## Crystals that contain magnesium: mean nearest-neighbour distance and density

Here you will find calculated values of the mean nearest-neighbour distance and density for 17 crystals that contain magnesium. The calculations were done with PBEsol in GPAW. Please keep in mind that the mean atomic mass follows from the formula alone and did not come out of the calculations.

```
crystal             mean nearest-neighbour distance (Å)  mean atomic mass (u)  density (g/cm³)
MgPb7S8 (P2/m)                                    2.831                 108.2            7.293
MgAg3 (Cu3Au type)                                2.883                  87.0            8.524
Mg8Te7Se (Pmm2)                                   2.732                  72.9            3.745
MgCd3SeS3 (P3m1)                                  2.519                  67.1            4.468
LiMgIn2 (F-43m)                                   3.046                  65.2            4.980
Mg5HgSe5S (Cm)                                    2.540                  62.4            3.992
MgCd2S3 (P3m1)                                    2.482                  57.6            3.997
Li2MgSnSe3S (Pc)                                  2.459                  53.2            3.575
K4Mg4SbAs3 (I4mm)                                 2.976                  50.0            3.012
MgCu2SnS4 (I-4)                                   2.325                  49.8            4.072
Mg14SnSb (Amm2)                                   3.108                  36.3            2.660
MgZr2O5 (Cmcm)                                    2.017                  35.8            4.474
Mg2ZrGeO6 (Pmm2)                                  1.902                  30.8            4.046
CaMgSO (R3m)                                      2.413                  28.1            3.009
MgScNO (P4/mmm)                                   2.177                  24.8            3.937
K2MgC2O6 (R-3m)                                   1.626                  20.2            2.806
MgB2 (P6/mmm)                                     2.008                  15.3            2.681
```

In most cases, a crystal whose mean atomic mass is higher also has a mean nearest-neighbour distance that is larger, although there are exceptions. Not every pair follows the trend. MgCd3SeS3, whose mean atomic mass is higher than that of Mg14SnSb (67.1 u versus 36.3 u), has a mean nearest-neighbour distance of 2.519 Å, which is smaller than the 3.108 Å found for Mg14SnSb. With a mean atomic mass of 50.0 u for K4Mg4SbAs3 and 49.8 u for MgCu2SnS4, the two are close in this respect. Their mean nearest-neighbour distance, however, differs clearly, at 2.976 Å against 2.325 Å.